## Results for crystals that contain cerium: density, volume per atom and formation energy

Listed in the table are the density, volume per atom and formation energy of 7 crystals that contain cerium, computed with SevenNet-0 using the SevenNet 0.13.0 code. The mean atomic mass in the table is not a calculated result. It follows directly from the chemical formula.

| crystal | structure | density (g/cm³) | volume per atom (Å³) | mean atomic mass (u) | formation energy (eV/atom) |
|---|---|---|---|---|---|
| CeO2 | fluorite | 7.00 | 13.602 | 57.37 | -3.4965 |
| CeSc2PbO6 | R32 | 6.54 | 13.530 | 53.32 | -2.9584 |
| CeSO | half-Heusler | 5.64 | 18.469 | 62.73 | -2.2442 |
| Na2CeTe2F | Cmmm | 4.00 | 31.876 | 76.72 | -1.6470 |
| CeCdPd | P-62m | 8.59 | 23.116 | 119.65 | -0.5921 |
| LaCeB4C4 | P4/m | 5.47 | 11.246 | 37.03 | -0.5073 |
| CeB2C2 | P4/mbm | 5.71 | 10.813 | 37.15 | -0.5053 |

Crystals with a higher mean atomic mass tend to have a larger volume per atom as well, although the trend is not strict. CeCdPd and Na2CeTe2F are an example that does not fit. Although the mean atomic mass of CeCdPd is higher (119.65 u, versus 76.72 u for Na2CeTe2F), its volume per atom is smaller (23.116 Å³, versus 31.876 Å³).